### Band gap and mean nearest-neighbour distance for a set of crystals that contain germanium

The band gap and mean nearest-neighbour distance given below were computed for 13 crystals that contain germanium at the HSE06 level, with VASP used for all runs.

```
crystal           structure  band gap (eV)  mean nearest-neighbour distance (Å)
GeCO4                   I-4           6.93                                1.445
Ba2ZrGeO6             Fm-3m           5.70                                2.133
SiGeSn2O8             I-4m2           3.68                                1.748
ZnGeO3                 Amm2           3.37                                1.795
Cd2Ag4GeSnS8             Pm           1.64                                2.401
Be2SiGeAs3P              P1           1.32                                2.232
SiGe                   P3m1           1.08                                2.398
Ga2CdGeAs4            I-42m           0.81                                2.469
Zn4Ge2SnPbAs8            C2           0.62                                2.475
Ca3GeO                Pm-3m           0.51                                2.557
Cu2Ge          antifluorite           0.00                                2.459
MgCdGe         half-Heusler           0.00                                2.788
CoSiGe               P4/nmm           0.00                                2.333
```

- Of the crystals listed, 5 contain oxygen. Their mean band gap is 4.04 eV, against 0.68 eV for the remainder.
- Where a crystal has a larger band gap than another, its mean nearest-neighbour distance is in most cases smaller.
- An exception is found for Ga2CdGeAs4 and CoSiGe: Ga2CdGeAs4 has the larger band gap of the two (0.81 eV against 0.00 eV), yet its mean nearest-neighbour distance is larger (2.469 Å against 2.333 Å).
- Likewise, for Zn4Ge2SnPbAs8 and Cu2Ge the band gap is larger for Zn4Ge2SnPbAs8 (0.62 eV against 0.00 eV), while the mean nearest-neighbour distance of Zn4Ge2SnPbAs8 is larger (2.475 Å against 2.459 Å).